### Table of mean nearest-neighbour distance and minimum direct gap for crystals of two elements

The following entries cover 15 crystals of two elements. Their mean nearest-neighbour distance and minimum direct gap are calculated values, obtained with PBEsol+D3(BJ) in SIESTA. The mean atomic mass is not a calculated result but follows directly from the formula.

```json
[
  {"crystal": "Bi2Te3", "structure": "R-3m", "mean atomic mass (u)": 160, "mean nearest-neighbour distance (Å)": 3.0906, "minimum direct gap (eV)": 0.23},
  {"crystal": "InSe", "structure": "P6_3/mmc", "mean atomic mass (u)": 97, "mean nearest-neighbour distance (Å)": 2.6516, "minimum direct gap (eV)": 0.38},
  {"crystal": "In2S3", "structure": "R-3c", "mean atomic mass (u)": 65, "mean nearest-neighbour distance (Å)": 2.5499, "minimum direct gap (eV)": 0.69},
  {"crystal": "In2O3", "structure": "R-3c", "mean atomic mass (u)": 56, "mean nearest-neighbour distance (Å)": 2.1358, "minimum direct gap (eV)": 1.08},
  {"crystal": "HgF2", "structure": "fluorite", "mean atomic mass (u)": 80, "mean nearest-neighbour distance (Å)": 2.3622, "minimum direct gap (eV)": 1.15},
  {"crystal": "SnS2", "structure": "I-42d", "mean atomic mass (u)": 61, "mean nearest-neighbour distance (Å)": 2.4297, "minimum direct gap (eV)": 1.38},
  {"crystal": "Ga2O3", "structure": "Cmcm", "mean atomic mass (u)": 37, "mean nearest-neighbour distance (Å)": 1.9750, "minimum direct gap (eV)": 1.41},
  {"crystal": "ZnS", "structure": "zinc blende", "mean atomic mass (u)": 49, "mean nearest-neighbour distance (Å)": 2.3131, "minimum direct gap (eV)": 2.45},
  {"crystal": "Li2S", "structure": "rutile", "mean atomic mass (u)": 15, "mean nearest-neighbour distance (Å)": 2.2983, "minimum direct gap (eV)": 2.59},
  {"crystal": "Ga2O3", "structure": "R-3c", "mean atomic mass (u)": 37, "mean nearest-neighbour distance (Å)": 1.9320, "minimum direct gap (eV)": 2.85},
  {"crystal": "AlH3", "structure": "Pnnm", "mean atomic mass (u)": 8, "mean nearest-neighbour distance (Å)": 1.7252, "minimum direct gap (eV)": 3.05},
  {"crystal": "AgCl", "structure": "rock salt", "mean atomic mass (u)": 72, "mean nearest-neighbour distance (Å)": 2.6996, "minimum direct gap (eV)": 3.34},
  {"crystal": "Al2O3", "structure": "R3m", "mean atomic mass (u)": 20, "mean nearest-neighbour distance (Å)": 1.8595, "minimum direct gap (eV)": 4.20},
  {"crystal": "RbF", "structure": "rock salt", "mean atomic mass (u)": 52, "mean nearest-neighbour distance (Å)": 2.7625, "minimum direct gap (eV)": 5.96},
  {"crystal": "Al2O3", "structure": "R-3c", "mean atomic mass (u)": 20, "mean nearest-neighbour distance (Å)": 1.8566, "minimum direct gap (eV)": 6.12}
]
```

- As a rule, though not without exceptions, the crystals whose minimum direct gap is larger have the lower mean atomic mass.
- One exception is AgCl: its minimum direct gap of 3.34 eV is larger than the 1.41 eV of Ga2O3 (Cmcm), but its mean atomic mass, 72 u, is higher than that of Ga2O3 (Cmcm), 37 u.
- In this table the largest minimum direct gap belongs to Al2O3 (R-3c) (6.12 eV) and the smallest to Bi2Te3 (0.23 eV).